For 6 crystals that contain zirconium, the effective hole mass, effective electron mass and band gap have been calculated with PBEsol, using SIESTA. The results are collected in the table below. Before the present calculations, PBE had been used to relax the crystal structures. These calculations leave open whether all of the crystals can actually be made, and some of them have so far existed only on paper.

```
crystal     structure  hole mass (mₑ)  electron mass (mₑ)  band gap (eV)
Zr6SiGeO16         C2             2.1                1.54            3.9
KScZr2O6         Amm2             1.8                1.57            3.3
Sr3ZrSn2O9      P-3m1             1.2                0.31            2.6
Zr2Pt2SiGe        R3m             0.5                1.14            1.3
Ba3ZrSn2O9     P4/mmm             1.4                0.22            0.9
ZrSi7C8          P3m1             1.0                0.97            0.8
```

Where the band gap is larger, the effective hole mass is usually larger too. Sr3ZrSn2O9 and Ba3ZrSn2O9 form an exception: the larger band gap belongs to Sr3ZrSn2O9 (2.6 eV, compared with 0.9 eV), whereas its effective hole mass (1.2 mₑ) is smaller than that of Ba3ZrSn2O9 (1.4 mₑ). The values of band gap are bounded by those of Zr6SiGeO16 and ZrSi7C8, at 3.9 eV and 0.8 eV respectively.